The electron affinity, ionisation energy and band gap of films with (110) faces

The electron affinity, ionisation energy and band gap of 13 films with (110) faces were calculated with LAK by means of VASP. The values are reported in the table below. Relaxation of the crystal structures had been carried out with PBE before the present calculations were made.

| crystal | crystal structure | film | electron affinity (eV) | ionisation energy (eV) | band gap (eV) |
|---|---|---|---|---|---|
| NaCl(110) | – | 8 Å, Na at the surface | 1.72 | 6.8 | 5.1 |
| Y2Si2SeO6(110) | – | 11 Å, Se at the surface | 2.45 | 6.8 | 4.4 |
| NaAgCl2(110) | – | 8 Å, Ag at the surface | 4.16 | 6.9 | 2.8 |
| NbNO(110) | I4_1md | 7.0 Å | 4.35 | 6.6 | 2.2 |
| Cd3Se2S(110) | Cmc2_1 | 8.5 Å | 4.13 | 6.3 | 2.2 |
| GeSe2(110) | I-42d | 15.0 Å | 4.59 | 6.5 | 1.9 |
| InAgSe2(110) | I-42d | 6.6 Å | 4.16 | 5.9 | 1.8 |
| SiGe(110) | zinc blende | 9.9 Å, H-capped | 3.08 | 4.8 | 1.7 |
| Na6HgPb2O6(110) | – | 7 Å, Pb at the surface | 3.06 | 4.5 | 1.4 |
| MgSe(110) | rock salt | 9.7 Å | 3.66 | 5.1 | 1.4 |
| YScInN3(110) | – | 10 Å, Y at the surface | 2.75 | 3.9 | 1.2 |
| PbS(110) | rock salt | 10.6 Å | 4.10 | 4.5 | 0.4 |
| HgSe(110) | zinc blende | 20.0 Å | 5.31 | 5.5 | 0.2 |

- As a rule, though not without exceptions, the crystals with the higher ionisation energies are also those with the larger band gaps.
- An exception is provided by HgSe(110) and Na6HgPb2O6(110). The ionisation energy is higher for HgSe(110), at 5.5 eV compared with 4.5 eV, yet the band gap of HgSe(110) is smaller, at 0.2 eV compared with 1.4 eV.
- The crystals NaCl(110) and NaAgCl2(110) have nearly the same ionisation energy (6.8 eV and 6.9 eV), yet their band gaps differ clearly (5.1 eV and 2.8 eV).
- At one end of the range lies NaAgCl2(110), with an ionisation energy of 6.9 eV, and at the other end lies YScInN3(110), with an ionisation energy of 3.9 eV.